# Progress table: mean nearest-neighbour distance and surface energy of films with (100) faces that contain oxygen

Below are the mean nearest-neighbour distance and surface energy for 10 films with (100) faces that contain oxygen. I obtained every value from MACE-MPA-0+D3(BJ) calculations run in MACE.

| crystal | crystal structure | film | mean nearest-neighbour distance (Å) | surface energy (J/m²) |
|---|---|---|---|---|
| NbSi2BiO8(100) | I-4m2 | 3.4 Å | 1.73 | 0.892 |
| HfTiO4(100) | C2 | 7.3 Å | 1.88 | 1.206 |
| SrCaTi2O6(100) | I-42m | 5.5 Å | 1.96 | 1.154 |
| ZrTiO4(100) | C2/m | 5.1 Å | 1.98 | 1.249 |
| SnO2(100) | Pbcn | 9.6 Å | 2.03 | 1.952 |
| ScInO3(100) | C2/m | 23.0 Å | 2.07 | 1.197 |
| ZrO2(100) | P4_2/nmc | 5.4 Å | 2.11 | 1.846 |
| BaBiBrO2(100) | I4mm | 6.1 Å | 2.45 | 0.901 |
| Ca4Bi2O(100) | I4/mmm | 11.8 Å | 2.69 | 0.960 |
| Sr4Bi2O(100) | I4/mmm | 5.1 Å | 2.80 | 0.734 |

I looked for a trend between mean nearest-neighbour distance and surface energy but found none that is clear in these data.